# Crystals that contain carbon: density of states near the Fermi level, density and volume per atom

For 17 crystals that contain carbon, density of states near the Fermi level, density and volume per atom were calculated with r2SCAN in GPAW 26.7.0, and the table gives the results. The mean atomic mass column follows directly from each formula.

| crystal | structure | DOS within 0.2 eV of the Fermi level (states/eV per atom) | mean atomic mass (u) | density (g/cm³) | volume per atom (Å³) |
|---|---|---|---|---|---|
| KC2 | I4/mmm | 1.305 | 21 | 1.564 | 22.34 |
| Si7C | P3m1 | 0.064 | 26 | 2.443 | 17.72 |
| Si7C | Pm | 0.050 | 26 | 2.490 | 17.39 |
| NbCrAlC | P-6m2 | 0.601 | 46 | 5.960 | 12.81 |
| Hf2Ti2NbC5 | Imm2 | 0.195 | 61 | 8.859 | 11.35 |
| Zr3HfC4 | Pm-3m | 0.105 | 63 | 8.040 | 12.91 |
| TiNbW2C4 | Pmm2 | 0.523 | 70 | 10.693 | 10.80 |
| WMoC2 | R-3m | 0.553 | 76 | 12.143 | 10.39 |
| Hf2WSiC4 | P3m1 | 0.366 | 77 | 9.323 | 13.74 |
| ZrTa2C3 | Immm | 0.276 | 82 | 11.598 | 11.67 |
| TaNbWC3 | P3m1 | 0.397 | 82 | 12.557 | 10.88 |
| BePbTeC | I2_12_12_1 | 0.374 | 89 | 6.141 | 24.05 |
| Hf2TaC3 | Immm | 0.208 | 96 | 13.241 | 12.00 |
| HfTa3C4 | Pm-3m | 0.272 | 96 | 13.979 | 11.42 |
| Ta3WC4 | Pmmm | 0.343 | 97 | 14.732 | 10.92 |
| WC | WC type | 0.131 | 98 | 15.636 | 10.40 |
| Hg2C | antifluorite | 0.293 | 138 | 12.552 | 18.22 |

In these data, density of states near the Fermi level does not follow volume per atom in any clear way. The density of states near the Fermi level is highest for KC2 and lowest for Si7C (Pm).